**Mean nearest-neighbour distance, bulk modulus and elastic constant C44 of crystals of two elements**

The table lists mean nearest-neighbour distance, bulk modulus and elastic constant C44 for 18 crystals of two elements. All values were calculated with PET-OMat-S in UPET.

| crystal | structure | mean nearest-neighbour distance (Å) | bulk modulus (GPa) | C44 (GPa) |
|---|---|---|---|---|
| CeMg | CsCl type | 3.313 | 28 | 42 |
| MgZr3 | Cu3Au type | 3.164 | 71 | 43 |
| ZrHf3 | P-6m2 | 3.135 | 102 | 46 |
| Mg3Hg | Cu3Au type | 3.116 | 42 | 24 |
| YAu3 | Cu3Au type | 3.083 | 111 | 8 |
| MnTe | rock salt | 2.881 | 48 | 16 |
| TiAu | CsCl type | 2.831 | 131 | 57 |
| NiW3 | Cu3Au type | 2.761 | 282 | 150 |
| In2Ni | antifluorite | 2.699 | 74 | 27 |
| Ta2Ir | I4/mcm | 2.697 | 234 | 65 |
| Mn2Ir7 | P-31m | 2.657 | 230 | 150 |
| Cu3Ge | Cu3Au type | 2.625 | 114 | 35 |
| VCu3 | P4/mmm | 2.522 | 153 | 86 |
| AlAs | zinc blende | 2.483 | 67 | 51 |
| MnSi2 | P4/mmm | 2.350 | 168 | 78 |
| GaP | Pa-3 | 2.343 | 71 | 60 |
| IrP3 | Im-3 | 2.274 | 171 | 102 |
| YF3 | ReO3 type | 2.187 | 72 | 9 |

- Averaged over the 3 crystals that contain iridium, the elastic constant C44 comes to 106 GPa. Over the others it comes to 49 GPa.
- Elastic constant C44 and bulk modulus tend to rise together. A higher elastic constant C44 usually comes with a higher bulk modulus.
- The tendency does not always hold. For CeMg, the elastic constant C44 is higher than for YAu3 (42 GPa against 8 GPa), and still its bulk modulus is lower (28 GPa against 111 GPa).
- The same break shows for GaP against Cu3Ge. With the higher elastic constant C44, 60 GPa against 35 GPa, GaP still has a bulk modulus that is lower, 71 GPa against 114 GPa.